Using PBE+D3(BJ) as implemented in Quantum ESPRESSO, we computed the formation energies of 9 crystals of space group R3m that contain sulfur, and the table shows them side by side. No calculation is behind the mean atomic mass. The formula of each crystal determines it.

```
crystal	mean atomic mass (u)	formation energy (eV/atom)
Al2SeS	41.2	-0.78
ZnIn2S4	60.5	-0.67
Ga2SeS	62.6	-0.64
In2SeS	85.2	-0.53
ZnCd2HgSe2S2	89.1	-0.52
CdHgSeS	106.0	-0.39
Bi3SbTe3S3	122.8	-0.29
Sb4Te3S3	96.6	-0.24
BiSb3Te5S	124.4	-0.17
```

At the top stands BiSb3Te5S, whose formation energy of −0.17 eV/atom is the highest in the table. At the other end lies Al2SeS, at −0.78 eV/atom. Sorting the table by formation energy reveals a broad trend: crystals with a higher formation energy mostly have a higher mean atomic mass too. The rule does not hold for every pair. Sb4Te3S3 has a higher formation energy than CdHgSeS (−0.24 eV/atom against −0.39 eV/atom), yet a lower mean atomic mass (96.6 u against 106.0 u). Down a group, the formation energy grows at each step in this series: Al2SeS −0.78 eV/atom, Ga2SeS −0.64 eV/atom, In2SeS −0.53 eV/atom. A mean formation energy of −0.23 eV/atom for the 3 crystals that contain tellurium stands against −0.59 eV/atom for all the others.